Computed values of minimum direct gap and mean nearest-neighbour distance in films with (11-20) faces

The unnamed code was used with r2SCAN+D3(BJ)-ATM to calculate minimum direct gap and mean nearest-neighbour distance. The calculations cover 8 films with (11-20) faces. The table below gives the results.

```
crystal           crystal structure    film  minimum direct gap (eV)  mean nearest-neighbour distance (Å)
CuScO2(11-20)                  R-3m   6.4 Å                     2.61                               1.8614
Sc3AlN4(11-20)                 R-3m   6.2 Å                     1.85                               1.9959
RbSbF6(11-20)                   R-3  11.6 Å                     6.32                               2.0198
Ga2SbP(11-20)                   R3m   4.1 Å                     1.94                               2.3714
Ga2SbAs(11-20)                 P3m1   4.2 Å                     1.75                               2.4440
In4AsP3(11-20)                 P3m1   8.4 Å                     1.77                               2.5290
CsCd4P3(11-20)                 R-3m   8.7 Å                     0.82                               2.6870
In4CdSb4S(11-20)                R3m   6.8 Å                     0.85                               2.7183
```

The minimum direct gap is largest for RbSbF6(11-20) (6.32 eV) and smallest for CsCd4P3(11-20) (0.82 eV). In this table, a larger mean nearest-neighbour distance tends to go with a smaller minimum direct gap. The tendency has exceptions. RbSbF6(11-20) and CuScO2(11-20) are an example of an exception. Although the mean nearest-neighbour distance of RbSbF6(11-20) is larger, at 2.0198 Å against 1.8614 Å, its minimum direct gap is larger, at 6.32 eV against 2.61 eV. Sc3AlN4(11-20) and RbSbF6(11-20) stand close together in mean nearest-neighbour distance, at 1.9959 Å and 2.0198 Å. In minimum direct gap they are clearly apart, at 1.85 eV and 6.32 eV.